# Defect formation energy and maximum gap near the Fermi level across point defects in crystals that contain zinc

Below are defect formation energy and maximum gap near the Fermi level of 13 point defects in crystals that contain zinc. All values come from PBE calculations in Quantum ESPRESSO.

```
crystal	crystal structure	defect	defect formation energy (eV)	max. gap near the Fermi level (eV)
Zn2SeS	P3m1	S vacancy (site 3 of 3), cell of 35 atoms	3.52	1.387
Mg2Zn3O5	R3m	Zn-on-Mg antisite (site 2 of 2), cell of 30 atoms	2.33	1.157
MgZn5O6	P3m1	O vacancy (site 3 of 6), cell of 35 atoms	5.21	0.607
MgZnO2	P3m1	Mg-on-Zn antisite (site 1 of 3), cell of 36 atoms	-2.44	1.794
Zn3Te2Se	Cmc2_1	Zn vacancy (site 1 of 3), cell of 23 atoms	2.27	0.929
Mg6ZnCdO8	P4/mmm	Cd-on-Mg antisite (site 2 of 3), cell of 32 atoms	4.33	1.083
MgZn4O5	R3m	Zn vacancy (site 1 of 4), cell of 29 atoms	5.37	1.113
Zn2Cd3SeS4	R3m	Zn vacancy (next to 3 S and 1 Se), cell of 29 atoms	3.50	0.963
Zn2CdS3	P3m1	S vacancy (site 6 of 6), cell of 35 atoms	3.08	1.342
MgZn2SeS2	P3m1	Mg interstitial, +1.5% biaxial strain in the (0001) plane, cell of 25 atoms	1.50	0.641
MgZnAl4O8	Cm	O vacancy (site 4 of 8), cell of 27 atoms	3.98	2.571
Mg3Zn2CdO6	P3m1	Mg-on-Zn antisite (site 1 of 2), cell of 36 atoms	-2.40	0.971
Zn3CdO4	P3m1	O vacancy (site 1 of 4), cell of 31 atoms	3.76	0.456
```

There is no evident relation between the defect formation energy and the maximum gap near the Fermi level among the crystals listed. The largest maximum gap near the Fermi level is found for the O vacancy in MgZnAl4O8 and the smallest maximum gap near the Fermi level for the O vacancy in Zn3CdO4, at 2.571 eV and 0.456 eV. The defects are neutral, and their energies are for atoms exchanged with the pure elements.